### Effective electron mass, effective hole mass and band gap of crystals that contain oxygen

Below are 16 crystals that contain oxygen. For each one the table gives the effective electron mass, effective hole mass and band gap, as calculated with r2SCAN+rVV10 in VASP.

| crystal | structure | electron mass (mₑ) | hole mass (mₑ) | band gap (eV) |
|---|---|---|---|---|
| CrClO | Pmmn | 1.498 | 1.09 | 1.450 |
| Ge2O3 | R-3 | 1.150 | 0.68 | 3.139 |
| ZrTiPb2O6 | Fm-3m | 0.772 | 0.47 | 2.755 |
| Sr3PbO4 | I4mm | 0.696 | 0.43 | 2.591 |
| ZnGeSn2O4 | Pm | 0.553 | 0.55 | 0.473 |
| Mg2ZnGe3O6 | Pm | 0.541 | 1.30 | 1.372 |
| Na2NbSbO6 | R-3 | 0.540 | 3.10 | 3.201 |
| Mg2SiGeO6 | R3 | 0.428 | 2.17 | 5.542 |
| Na3SbO4 | P-43n | 0.421 | 3.08 | 2.947 |
| AlHO2 | Pmn2_1 | 0.399 | 1.18 | 6.981 |
| GeO | Cmce | 0.391 | 0.96 | 2.066 |
| MgCd2Pb3O6 | Imm2 | 0.386 | 1.03 | 0.579 |
| SnPb3O4 | I4mm | 0.307 | 3.41 | 0.964 |
| Ba2TiPbO6 | P4/mmm | 0.296 | 1.30 | 1.176 |
| TiSnPb2O6 | Fm-3m | 0.293 | 0.55 | 3.094 |
| HfSnO3 | cubic perovskite | 0.258 | 0.40 | 2.089 |

Knowing the effective electron mass of a crystal in this set tells you little about its effective hole mass. Mg2ZnGe3O6 and Na2NbSbO6 have nearly the same effective electron mass (0.541 mₑ and 0.540 mₑ), but their effective hole mass differs clearly: 1.30 mₑ against 3.10 mₑ. Of all entries, SnPb3O4 has the largest effective hole mass at 3.41 mₑ, and HfSnO3 has the smallest effective hole mass at 0.40 mₑ.